Exercise on crystals that contain sulfur: bulk modulus, formation energy, mean nearest-neighbour distance and elastic constant C44

We start from 9 crystals that contain sulfur. For each of them the table gives the bulk modulus, formation energy, mean nearest-neighbour distance and elastic constant C44, calculated at the PET-MAD-S 1.6 level with UPET.

```
crystal             bulk modulus (GPa)  formation energy (eV/atom)  mean nearest-neighbour distance (Å)  C44 (GPa)
MgScS2I (I-4m2)                   52.2                      -1.599                                2.565       17.2
Sr3Sc2S6 (I4/mmm)                 53.2                      -2.280                                2.580       13.7
SnS (rock salt)                   56.1                      -0.425                                2.914       16.9
Mg5Cd3S8 (P3m1)                   58.6                      -1.355                                2.471       16.0
Zn3Cd3Se2S4 (P3m1)                60.9                      -0.852                                2.429       17.7
KTiS2 (P-3m1)                     61.1                      -1.589                                2.647       34.6
Zn5SeS4 (R3m)                     71.9                      -0.985                                2.345       29.3
Sn2SN (P4/mmm)                    73.3                       0.423                                2.666       28.0
Zn2AlCuS4 (I-42m)                 76.4                      -1.007                                2.288       46.0
```

No crystal in the table exceeds Zn2AlCuS4 in elastic constant C44 (46.0 GPa), and none falls below Sr3Sc2S6 (13.7 GPa). Compare the elastic constant C44 with the bulk modulus: where one is higher, the other is usually higher too. MgScS2I and Mg5Cd3S8 go against this. The elastic constant C44 is higher for MgScS2I (17.2 GPa) than for Mg5Cd3S8 (16.0 GPa), whereas the bulk modulus of MgScS2I, 52.2 GPa, is lower than that of Mg5Cd3S8, 58.6 GPa. Averaged over the 3 crystals that contain zinc, the elastic constant C44 is 31.0 GPa. For the remaining crystals the average is 21.1 GPa. Whether all of these crystals can be made is not something these calculations can show, and some of them exist only on paper.